Films with (001) faces and their calculated density of states near the Fermi level, mean nearest-neighbour distance, surface energy and maximum atomic spin moment

Calculations with PBEsol in VASP give the density of states near the Fermi level, mean nearest-neighbour distance, surface energy and maximum atomic spin moment for the 7 films with (001) faces in the table below.

```
crystal       crystal structure    film  DOS within 0.2 eV of the Fermi level (states/eV per atom)  mean nearest-neighbour distance (Å)  surface energy (J/m²)  max. spin moment of an atom (μB)
Co(001)                     fcc  12.1 Å                                                       1.16                                 2.42                  2.921                              1.81
FeB4(001)                  Pnnm   9.0 Å                                                       0.26                                 1.74                  2.848                              0.81
Co2Pd(001)                 Immm  15.8 Å                                                       1.13                                 2.47                  2.767                              1.98
Fe2MoB4(001)               Immm  18.8 Å                                                       0.51                                 1.93                  2.734                              1.65
Co2Si(001)                 Pnma  13.9 Å                                                       0.99                                 2.28                  2.649                              1.12
CoIr2(001)                 C2/c  10.8 Å                                                       1.32                                 2.58                  2.547                              1.45
LiFeO2(001)            I4_1/amd   8.1 Å                                                       0.46                                 1.98                  0.714                              3.46
```

The density of states near the Fermi level ranges from 0.26 states/eV per atom for FeB4(001) up to 1.32 states/eV per atom for CoIr2(001). As a rule of thumb, a higher density of states near the Fermi level goes with a larger mean nearest-neighbour distance in this table, with some exceptions. One exception: Co(001) has a higher density of states near the Fermi level than Co2Pd(001) (1.16 states/eV per atom against 1.13 states/eV per atom), while its mean nearest-neighbour distance is smaller (2.42 Å against 2.47 Å). If we take the 3 crystals that contain iron, their density of states near the Fermi level averages 0.41 states/eV per atom. For the rest of the table the average is 1.15 states/eV per atom.